## Density of states near the Fermi level and Fermi velocity across crystals that contain silicon

This table covers 8 crystals that contain silicon. It shows density of states near the Fermi level and Fermi velocity. These were computed with LDA, using VASP. The atomic positions and cells were first relaxed with PBEsol. Mean atomic mass comes from the formula alone. No calculation is needed.

```
crystal  structure  DOS within 0.2 eV of the Fermi level (states/eV per atom)  mean atomic mass (u)  mean Fermi velocity (×10⁵ m/s)
Si3C          P3m1                                                       0.25                 24.07                             5.7
CoSi2     fluorite                                                       0.34                 38.37                             7.5
CaSi          Cmcm                                                       0.47                 34.08                             3.7
TiNbSi2       Cmmm                                                       0.55                 49.24                             4.2
AlFe2Si    Heusler                                                       0.77                 41.69                             3.2
HfVSiC         R3m                                                       0.81                 67.38                             2.5
TaVSiC         R3m                                                       0.90                 68.00                             3.5
Mn3Si        Fm-3m                                                       1.25                 48.22                             1.7
```

CoSi2 has the highest Fermi velocity, at 7.5 ×10⁵ m/s. Mn3Si has the lowest, at 1.7 ×10⁵ m/s. As a rule, a higher Fermi velocity comes with a lower density of states near the Fermi level. The rule is not strict. The tendency does not hold for CoSi2 and Si3C. The Fermi velocity is 7.5 ×10⁵ m/s for CoSi2 and 5.7 ×10⁵ m/s for Si3C. The density of states near the Fermi level is 0.34 states/eV per atom for CoSi2 and 0.25 states/eV per atom for Si3C, so higher for CoSi2.